The table below lists the change in volume per atom and substitution energy of 13 point defects in crystals that contain indium. I calculated all values with r2SCAN in VASP.

```json
[
  {"crystal": "InH2F", "crystal structure": "P4/mmm", "defect": "S-doped, cell of 32 atoms", "change in volume (%)": -1.060, "substitution energy (eV)": 4.337},
  {"crystal": "GaIn3Br3", "crystal structure": "Pm-3m", "defect": "Al-doped, cell of 28 atoms", "change in volume (%)": 0.161, "substitution energy (eV)": 0.338},
  {"crystal": "In3SbAs2", "crystal structure": "P3m1", "defect": "Sn-doped, cell of 24 atoms", "change in volume (%)": -0.129, "substitution energy (eV)": 0.822},
  {"crystal": "GaInP2", "crystal structure": "Cm", "defect": "Fe-doped, cell of 32 atoms", "change in volume (%)": -0.084, "substitution energy (eV)": 1.515},
  {"crystal": "Sc2AlInN4", "crystal structure": "Pmm2", "defect": "Cd-doped, cell of 32 atoms", "change in volume (%)": 2.790, "substitution energy (eV)": 3.970},
  {"crystal": "Al3In2AsP4", "crystal structure": "R3m", "defect": "Ge-doped, cell of 40 atoms", "change in volume (%)": -0.785, "substitution energy (eV)": 1.504},
  {"crystal": "InN", "crystal structure": "wurtzite", "defect": "Hg-doped, cell of 36 atoms", "change in volume (%)": 0.678, "substitution energy (eV)": 3.788},
  {"crystal": "In3SbAsP", "crystal structure": "Pm", "defect": "Si-doped, cell of 24 atoms", "change in volume (%)": -0.626, "substitution energy (eV)": 1.520},
  {"crystal": "Ga2InN3", "crystal structure": "R3", "defect": "P-doped, cell of 24 atoms", "change in volume (%)": 4.843, "substitution energy (eV)": 0.852},
  {"crystal": "In2Pt", "crystal structure": "antifluorite", "defect": "Mn-doped, cell of 24 atoms", "change in volume (%)": 0.785, "substitution energy (eV)": 2.183},
  {"crystal": "ScIn3O6", "crystal structure": "R3", "defect": "Ti-doped, cell of 40 atoms", "change in volume (%)": -0.108, "substitution energy (eV)": 1.977},
  {"crystal": "GaInAsN", "crystal structure": "I2_12_12_1", "defect": "Al-doped, cell of 32 atoms", "change in volume (%)": -1.816, "substitution energy (eV)": -1.153},
  {"crystal": "GaIn3As4", "crystal structure": "Amm2", "defect": "Ge-doped, cell of 32 atoms", "change in volume (%)": 0.083, "substitution energy (eV)": 1.439}
]
```

In this table I find no clear connection between the substitution energy and the change in volume per atom. The 4 crystals that contain nitrogen average 1.624 % in change in volume per atom. The remaining ones average -0.196 %. If I sort the table by change in volume per atom, P-doped Ga2InN3 comes out on top at 4.843 % and Al-doped GaInAsN at the bottom at -1.816 %. Each defect is neutral, and its energy is given for atoms exchanged with the pure elements.